# Calculated formation energy, effective hole mass and band gap of crystals that contain molybdenum

For 10 crystals that contain molybdenum, the table gives the formation energy, effective hole mass and band gap obtained from r2SCAN+D3(BJ) calculations in GPAW 26.7.0.

```
crystal           formation energy (eV/atom)  hole mass (mₑ)  band gap (eV)
WMo3S8 (Pmm2)                        -1.0588           0.717           0.98
W2MoS6 (Cm)                          -1.0330           0.785           1.06
WMo2Se3S3 (Cm)                       -0.8790           0.794           1.05
WMoSe3S (Pm)                         -0.7818           0.852           0.96
WMoSe3S (P2_1/m)                     -0.7791           0.862           0.99
MoSe2 (P6_3/mmc)                     -0.7609           0.894           0.95
W2Mo2TeSe7 (Pm)                      -0.6275           0.950           0.94
WMoTe2Se2 (Pm)                       -0.4469           1.284           0.89
WMoTe4 (Cm)                          -0.2163           1.345           0.96
W2Mo2Te5S3 (Pm)                      -0.4834           1.814           0.73
```

The largest band gap in the table belongs to W2MoS6 (1.06 eV), the smallest to W2Mo2Te5S3 (0.73 eV). In general, a larger effective hole mass goes with a smaller band gap in this table. Compare WMo2Se3S3 and WMo3S8. Although the effective hole mass of WMo2Se3S3 is larger (0.794 mₑ against 0.717 mₑ), its band gap (1.05 eV) is larger than the 0.98 eV of WMo3S8. A further case runs counter to this pattern. Of the two, WMoTe4 has the larger effective hole mass (1.345 mₑ, against 0.950 mₑ for W2Mo2TeSe7), and still its band gap is larger, with 0.96 eV compared with 0.94 eV.

It remains open from calculations of this kind whether all these crystals can be made, since some exist only on paper.